Gap between filled and empty levels, substitution energy and distance to the site's neighbours, calculated with r2SCAN+D3(BJ)-ATM in the unnamed code, for 7 point defects in crystals that contain oxygen. Values are below.

```
crystal   crystal structure                      defect  gap between filled and empty levels (eV)  substitution energy (eV)  mean distance to neighbours (Å)
La2O3                 P-3m1   H-doped, cell of 45 atoms                                     0.000                     5.933                           2.4391
Sc2Ge2O7               C2/m  In-doped, cell of 33 atoms                                     1.171                     3.677                           2.0073
LiNbO2             P6_3/mmc   F-doped, cell of 32 atoms                                     0.000                     1.944                           2.2072
HfNb3O6                 R-3  La-doped, cell of 40 atoms                                     0.157                     1.780                           2.3389
In2Ge2O7               C2/m   B-doped, cell of 33 atoms                                     1.022                     0.925                           1.4841
Ga2O3                  C2/m  Zr-doped, cell of 30 atoms                                     0.000                    −1.255                           1.9652
KClO3                P2_1/m  Te-doped, cell of 40 atoms                                     1.035                    −1.261                           1.8305
```

Substitution energy and distance to the site's neighbours tend to rise together here. There are exceptions. Not all pairs follow. For In-doped Sc2Ge2O7, substitution energy is 3.677 eV and distance to the site's neighbours is 2.0073 Å. For La-doped HfNb3O6, substitution energy is 1.780 eV and distance to the site's neighbours is 2.3389 Å. So the higher substitution energy comes with the smaller distance to the site's neighbours here. The substitution energy of H-doped La2O3 is the highest here, 5.933 eV. That of Te-doped KClO3 is the lowest, −1.261 eV. Defects: neutral. Energies: atoms exchanged with the pure elements.